The data set covers 8 crystals that contain carbon. For each of them the formation energy and density were calculated in GPAW with PBEsol, and the results are listed in the table.

```
crystal   structure  formation energy (eV/atom)  density (g/cm³)
Ti6VSiC4      P-6m2                       -0.72              4.8
Ti7TaC4         R3m                       -0.69              6.0
Zr3Al3C5   P6_3/mmc                       -0.60              5.2
TiTaMoC3       P3m1                       -0.54              9.7
NaInB2C2      P-3m1                        0.22              4.7
Ge5C           P3m1                        0.43              5.4
KIn2PC         P4mm                        0.46              4.1
Ge5C7            Cm                        0.98              5.6
```

Of all entries, TiTaMoC3 has the highest density, at 9.7 g/cm³, while KIn2PC has the lowest density, at 4.1 g/cm³. In this table, the formation energy and the density show no clear relation to each other. Splitting the table into the 3 crystals that contain titanium and all others gives mean densities of 6.8 g/cm³ and 5.0 g/cm³, respectively.